**Table of density of states near the Fermi level and formation energy for crystals that contain germanium**

The table lists the density of states near the Fermi level and formation energy of 9 crystals that contain germanium, calculated with vdW-DF3-opt1 in Quantum ESPRESSO.

```
crystal    structure  DOS within 0.2 eV of the Fermi level (states/eV per atom)  formation energy (eV/atom)
Ge2Sb2Te5      P-3m1                                                       0.11                      −0.094
Sc2GeTe         R-3m                                                       0.18                      −1.105
LaAlGe         P-6m2                                                       0.22                      −0.731
In2Ge2Te5      P-3m1                                                       0.27                      −0.190
Sc2GeS          R-3m                                                       0.31                      −1.509
Zr2TaGe6        C222                                                       0.31                      −0.484
TaW2Ge6         C222                                                       0.38                      −0.005
TaNb2Ge6        C222                                                       0.40                      −0.344
TaV2Ge6         C222                                                       0.51                      −0.208
```

For the formation energy, the extremes are TaW2Ge6 at −0.005 eV/atom and Sc2GeS at −1.509 eV/atom. The formation energy and the density of states near the Fermi level show no clear relation in this table. For the 4 crystals that contain tantalum, the formation energy averages −0.260 eV/atom. The other crystals average −0.726 eV/atom.